## Effective hole mass, effective electron mass and minimum direct gap of crystals of three elements from calculation

For 7 crystals of three elements, the effective hole mass, effective electron mass and minimum direct gap listed here were calculated with PBE+rVV10L, using VASP 6.6.1. Structural relaxation preceded these calculations and was done with rVV10. The mean atomic mass in the table is not a result of the calculations but follows from the formula.

```json
[
  {"crystal": "PbSeO3", "structure": "P2_1/m", "hole mass (mₑ)": 2.012, "electron mass (mₑ)": 0.479, "mean atomic mass (u)": 67, "minimum direct gap (eV)": 2.76},
  {"crystal": "WMo3O12", "structure": "Pm", "hole mass (mₑ)": 1.793, "electron mass (mₑ)": 0.949, "mean atomic mass (u)": 41, "minimum direct gap (eV)": 2.31},
  {"crystal": "GeSnO2", "structure": "P4mm", "hole mass (mₑ)": 1.106, "electron mass (mₑ)": 0.300, "mean atomic mass (u)": 56, "minimum direct gap (eV)": 2.01},
  {"crystal": "CdSnO2", "structure": "P4mm", "hole mass (mₑ)": 0.805, "electron mass (mₑ)": 0.399, "mean atomic mass (u)": 66, "minimum direct gap (eV)": 1.19},
  {"crystal": "SnPbO2", "structure": "Cmc2_1", "hole mass (mₑ)": 1.552, "electron mass (mₑ)": 0.272, "mean atomic mass (u)": 89, "minimum direct gap (eV)": 1.61},
  {"crystal": "GeSnS2", "structure": "Pmc2_1", "hole mass (mₑ)": 0.782, "electron mass (mₑ)": 0.321, "mean atomic mass (u)": 64, "minimum direct gap (eV)": 1.30},
  {"crystal": "PtSn3S8", "structure": "P-3m1", "hole mass (mₑ)": 1.984, "electron mass (mₑ)": 0.560, "mean atomic mass (u)": 67, "minimum direct gap (eV)": 1.34}
]
```

Between CdSnO2 and PbSeO3 lies the full spread in minimum direct gap, from 1.19 eV to 2.76 eV. Broadly, the minimum direct gap and the effective hole mass move in the same direction: the larger the one, the larger the other, with some exceptions. One exception is GeSnO2: its minimum direct gap is larger than that of PtSn3S8 (2.01 eV against 1.34 eV), yet its effective hole mass, 1.106 mₑ, is smaller than that of PtSn3S8, 1.984 mₑ.